Crystals of four elements: Poisson's ratio and Fermi velocity

The Poisson's ratio and Fermi velocity below were calculated for 6 crystals of four elements with PBEsol, using VASP 6.6.1. The mean atomic mass is not a calculated result but follows from the formula.

| crystal | mean atomic mass (u) | Poisson's ratio | mean Fermi velocity (×10⁵ m/s) |
|---|---|---|---|
| AlCuAgPd (F-43m) | 76.20 | 0.4034 | 10.80 |
| IrRuSiGe (P4mm) | 98.50 | 0.3827 | 4.99 |
| CaHfZnIr (F-43m) | 119.04 | 0.3660 | 5.46 |
| CdHgTeSe (R3m) | 129.89 | 0.3610 | 5.35 |
| NbCoRuMo (Pmmm) | 87.21 | 0.3576 | 4.50 |
| HfVCN (P4/mmm) | 63.86 | 0.2241 | 4.46 |

On the whole, the Poisson's ratio is higher where the Fermi velocity is higher. CaHfZnIr goes against this: its Fermi velocity is higher than that of IrRuSiGe (5.46 ×10⁵ m/s against 4.99 ×10⁵ m/s), yet its Poisson's ratio is lower (0.3660 against 0.3827). NbCoRuMo and HfVCN have nearly the same Fermi velocity (4.50 ×10⁵ m/s and 4.46 ×10⁵ m/s) but clearly different Poisson's ratio: 0.3576 against 0.2241.

Calculations of this kind do not show whether all of these crystals can be made, and some exist only on paper.